For 6 crystals of space group R3 we calculated the band gaps with PBE+D3(BJ), using CP2K. The results are collected in the table below. The structures were not relaxed in this step but had already been optimised with PBE. The mean atomic mass given in the table is derived from the composition alone and is not a result of the calculations.

```
crystal     band gap (eV)  mean atomic mass (u)
Al2CdGeO6            2.51                 33.50
AlIn3O6              1.52                 46.74
GaIn2BiSe6           0.66                 98.22
CdCuSn2O6            0.00                 50.94
Al2GaInSe6           0.00                 71.23
Al2GaInS6            1.16                 43.09
```

Crystals with a higher mean atomic mass generally have a smaller band gap. GaIn2BiSe6 and CdCuSn2O6 depart from this pattern: with 98.22 u against 50.94 u, GaIn2BiSe6 has the higher mean atomic mass, yet its band gap of 0.66 eV is larger than the 0.00 eV found for CdCuSn2O6.